### Mean nearest-neighbour distance and lattice parameter c of crystals of space group Pmn2_1 from calculation

Using LAMMPS 22 Jul 2025 with rigid-ion Morse, the mean nearest-neighbour distance and lattice parameter c were calculated for 11 crystals of space group Pmn2_1, and the table below presents them side by side. The mean atomic mass given in the table is not a result of the calculations but follows directly from the chemical formula.

| crystal | mean nearest-neighbour distance (Å) | mean atomic mass (u) | c (Å) |
|---|---|---|---|
| GeSnO4 | 1.9249 | 42.6 | 4.571 |
| TiSiO4 | 1.8358 | 23.3 | 4.390 |
| ZrSiO4 | 1.8356 | 30.6 | 4.485 |
| MgZn3O4 | 1.9636 | 35.6 | 5.096 |
| TiSnO4 | 1.9779 | 38.4 | 4.656 |
| BaSrZr2O6 | 2.2315 | 50.3 | 5.900 |
| TiGeO4 | 1.9096 | 30.7 | 4.497 |
| SiGeO4 | 1.8338 | 27.5 | 4.337 |
| ZrGeO4 | 1.9352 | 38.0 | 4.610 |
| SnSiO4 | 1.8333 | 35.1 | 4.448 |
| ZrSnO4 | 2.0602 | 45.7 | 4.810 |

The table suggests that the mean nearest-neighbour distance follows the lattice parameter c in the same direction, so that a larger lattice parameter c generally goes along with a larger mean nearest-neighbour distance. ZrSiO4 and TiSiO4 run against this tendency. ZrSiO4 has the larger lattice parameter c (4.485 Å against 4.390 Å), while its mean nearest-neighbour distance of 1.8356 Å is smaller than the 1.8358 Å of TiSiO4. The two ends of the table in lattice parameter c are BaSrZr2O6, with 5.900 Å, and SiGeO4, with 4.337 Å, the former having the largest lattice parameter c and the latter the smallest lattice parameter c.